### Extinction coefficient at 589 nm and median optical transition energy of crystals of space group R-3 that contain oxygen

The table lists the extinction coefficient at 589 nm and median optical transition energy of 6 crystals of space group R-3 that contain oxygen, as calculated with TASK in VASP 6.6.1. Prior to these calculations, the structures were relaxed with r2SCAN. Unlike the other columns, the mean atomic mass follows directly from the formula.

```
crystal,mean atomic mass (u),extinction coefficient at 589 nm,median optical transition energy (eV)
Mn3MoO6,36,0.959,1.5
Mn3WO6,44,0.733,6.3
Mn3TeO6,39,0.018,10.3
La2AlGaO6,47,0.000,10.6
La2ScAlO6,45,0.000,10.0
La2AlInO6,52,0.000,10.2
```

Among the listed crystals, 3 contain lanthanum. Their mean extinction coefficient at 589 nm is 0.000, against 0.570 for the others. Mean atomic mass and extinction coefficient at 589 nm tend to run in opposite directions: where the mean atomic mass is higher, the extinction coefficient at 589 nm is mostly lower. An exception is found for Mn3WO6 and Mn3TeO6: the mean atomic mass of Mn3WO6 is higher (44 u against 39 u), yet its extinction coefficient at 589 nm is higher (0.733 against 0.018).

Whether every one of these crystals can actually be made is not shown by such calculations, and some are known only on paper.